For 10 phosphorus-doped crystals I calculated the maximum atomic spin moment and maximum gap near the Fermi level with r2SCAN, using the unnamed code, and collected the results below. Before these calculations, the structures had been relaxed with PBEsol.

```
crystal     crystal structure                                                                defect  max. spin moment of an atom (μB)  max. gap near the Fermi level (eV)
Mg2SeS                   C2/m  P-doped, −2.4% biaxial strain in the (11-20) plane, cell of 36 atoms                              0.35                                1.90
CdSO4                  Pmn2_1                                             P-doped, cell of 24 atoms                              0.34                                1.84
Ga2CdS4                   I-4                                             P-doped, cell of 35 atoms                              0.38                                1.32
TiSiGeSnO8               Imm2                                             P-doped, cell of 36 atoms                              0.39                                1.16
TiO2                     Pbcn                                             P-doped, cell of 24 atoms                              0.26                                1.06
ZrTi3O8                    P2                                             P-doped, cell of 24 atoms                              0.21                                1.01
LaSc2RuO6                  R3                                             P-doped, cell of 40 atoms                              0.70                                0.89
Cr2O3                    R-3c                                             P-doped, cell of 40 atoms                              2.34                                0.89
ZnCr2Se2O2                 Cm                                             P-doped, cell of 28 atoms                              2.55                                0.46
IrS2                     Pnma                                             P-doped, cell of 48 atoms                              0.24                                0.20
```

Of all the crystals here, P-doped IrS2 has the smallest maximum gap near the Fermi level, 0.20 eV, and P-doped Mg2SeS the largest, 1.90 eV. Within this table, knowing the maximum gap near the Fermi level doesn't help much in guessing the maximum atomic spin moment.